Results for crystals with the rutile structure: lattice parameter c and mean nearest-neighbour distance

The values in this table were calculated, not taken from elsewhere: lattice parameter c and mean nearest-neighbour distance for 10 crystals with the rutile structure, from SevenNet-l3i5 runs in SevenNet 0.13.0. The mean atomic mass was derived from the formula rather than from the runs.

```
crystal,mean atomic mass (u),c (Å),mean nearest-neighbour distance (Å)
Hf2N,123.7,3.25,2.236
OsS2,84.8,3.54,2.322
OsO2,74.1,3.22,1.971
HfO2,70.2,3.23,2.098
TeO2,53.2,3.42,2.180
SnO2,50.2,3.24,2.092
CdF2,50.1,3.56,2.255
NbO2,41.6,2.92,2.028
NiF2,32.2,3.12,2.025
MnO2,29.0,2.95,1.914
```

Crystals with a larger mean nearest-neighbour distance mostly had a larger lattice parameter c as well. NbO2 and OsO2 did not fit this. The mean nearest-neighbour distance of NbO2 was larger (2.028 Å against 1.971 Å), but its lattice parameter c was smaller, 2.92 Å against 3.22 Å. In terms of mean nearest-neighbour distance, OsS2 was at the top with 2.322 Å and MnO2 at the bottom with 1.914 Å.